Exercise: comparing distance to the site's neighbours and substitution energy across zinc-doped crystals that contain selenium

The table below lists the distance to the site's neighbours and substitution energy of 13 zinc-doped crystals that contain selenium, all calculated with PBEsol in the unnamed plane-wave code.

<table>
<tr><th>crystal</th><th>crystal structure</th><th>defect</th><th>mean distance to neighbours (Å)</th><th>substitution energy (eV)</th></tr>
<tr><td>Sc2Ge2Te4Se</td><td>Cm</td><td>Zn-doped, cell of 36 atoms</td><td>2.897</td><td>2.9</td></tr>
<tr><td>CdSe</td><td>rock salt</td><td>Zn-doped, cell of 32 atoms</td><td>2.766</td><td>0.2</td></tr>
<tr><td>GaInSe3</td><td>R32</td><td>Zn-doped, cell of 30 atoms</td><td>2.641</td><td>0.7</td></tr>
<tr><td>Cd2TeSe</td><td>P3m1</td><td>Zn-doped, cell of 32 atoms</td><td>2.586</td><td>-0.1</td></tr>
<tr><td>CdCu2SnTe2Se2</td><td>Fmm2</td><td>Zn-doped, cell of 32 atoms</td><td>2.561</td><td>-0.3</td></tr>
<tr><td>CuAgHgSiSe4</td><td>I-4</td><td>Zn-doped, cell of 32 atoms</td><td>2.529</td><td>-0.6</td></tr>
<tr><td>Ga2Ag2TeSe3</td><td>Fmm2</td><td>Zn-doped, cell of 32 atoms</td><td>2.492</td><td>0.1</td></tr>
<tr><td>GaInSe2</td><td>–</td><td>Zn-doped, sheet, cell of 32 atoms</td><td>2.481</td><td>0.7</td></tr>
<tr><td>GaCuSe2</td><td>P3m1</td><td>Zn-doped, cell of 36 atoms</td><td>2.477</td><td>-0.7</td></tr>
<tr><td>GaCuHg2Se4</td><td>I-4</td><td>Zn-doped, cell of 40 atoms</td><td>2.438</td><td>0.4</td></tr>
<tr><td>Ga2AgAsSe2</td><td>I-4m2</td><td>Zn-doped, cell of 30 atoms</td><td>2.436</td><td>0.4</td></tr>
<tr><td>GaAgSe2</td><td>I-42d</td><td>Zn-doped, cell of 40 atoms</td><td>2.430</td><td>0.6</td></tr>
<tr><td>In5AgSe4S4</td><td>P-42m</td><td>Zn-doped, cell of 28 atoms</td><td>2.400</td><td>0.3</td></tr>
</table>

The substitution energy ranges from -0.7 eV for Zn-doped GaCuSe2 up to 2.9 eV for Zn-doped Sc2Ge2Te4Se. There is no obvious tendency linking distance to the site's neighbours and substitution energy among these crystals. The 4 crystals that contain copper have a mean substitution energy of -0.3 eV. For the others, the mean is 0.6 eV.